# Density of states at the Fermi level and density of states near the Fermi level of crystals that contain oxygen

Each row is one of 11 crystals that contain oxygen, with its calculated density of states at the Fermi level and density of states near the Fermi level. The method was PBEsol, and the program was VASP.

\begin{tabular}{lrrr}
\hline
crystal & structure & DOS at the Fermi level (states/eV per atom) & DOS within 0.2 eV of the Fermi level (states/eV per atom) \\
\hline
Lu2TiCoO6 & Fm-3m & 0.232 & 0.2 \\
RuWO5 & Amm2 & 0.238 & 0.2 \\
SbO2 & fluorite & 0.472 & 0.5 \\
Ca2TiMoO6 & P4/mmm & 0.237 & 0.2 \\
Pb2BiAsO6 & P4/mmm & 0.183 & 0.2 \\
Y2TiCoO6 & Fm-3m & 0.244 & 0.3 \\
Sr2ZrRuO6 & I4/m & 0.263 & 0.3 \\
LaTiO3 & P3m1 & 0.501 & 0.5 \\
SrFeO2 & P4/mmm & 0.830 & 0.5 \\
LiNiO2 & R-3m & 0.556 & 0.6 \\
Sr2RuSnO6 & I4/m & 0.634 & 0.5 \\
\hline
\end{tabular}

Where the density of states at the Fermi level is higher, the density of states near the Fermi level is mostly higher too. Exceptions exist. Take SrFeO2: its density of states at the Fermi level, 0.830 states/eV per atom, is higher than that of LiNiO2, 0.556 states/eV per atom. Yet its density of states near the Fermi level, 0.5 states/eV per atom, is lower than that of LiNiO2, 0.6 states/eV per atom. The density of states at the Fermi level ranges from 0.183 states/eV per atom for Pb2BiAsO6 to 0.830 states/eV per atom for SrFeO2.